Calculated work function and density of states near the Fermi level for films with (100) faces

9 films with (100) faces. Columns: work function and density of states near the Fermi level. Values calculated with LDA, run in VASP. Relaxation was done separately, with PBE.

| crystal | crystal structure | film | work function (eV) | DOS within 0.2 eV of the Fermi level (states/eV per atom) |
|---|---|---|---|---|
| CaMnSi(100) | P4/nmm | 7.9 Å | 3.44 | 0.7 |
| TiSi2(100) | Fddd | 7.2 Å | 4.14 | 0.7 |
| Pd2SiGe(100) | Pmn2_1 | 5.2 Å | 4.81 | 0.4 |
| Al3In(100) | I4/mmm | 6.3 Å | 4.54 | 0.5 |
| TiMo(100) | Cmmm | 7.9 Å | 3.89 | 1.3 |
| WSiGe(100) | I4mm | 4.9 Å | 5.03 | 0.5 |
| LiSc2Ga2(100) | P4/mbm | 13.7 Å | 3.70 | 1.0 |
| TiNbO4(100) | Cmmm | 13.4 Å | 5.20 | 0.5 |
| MoSiGe(100) | I4mm | 4.9 Å | 5.03 | 0.6 |

Crystals with a higher density of states near the Fermi level mostly have a smaller work function. Exception: TiMo(100) has the higher density of states near the Fermi level (1.3 states/eV per atom vs 0.7 states/eV per atom for CaMnSi(100)), but its work function is larger (3.89 eV vs 3.44 eV).

Crystals that contain germanium: 3, mean work function 4.96 eV. All others: mean 4.15 eV. The largest work function belongs to TiNbO4(100) (5.20 eV) and the smallest to CaMnSi(100) (3.44 eV).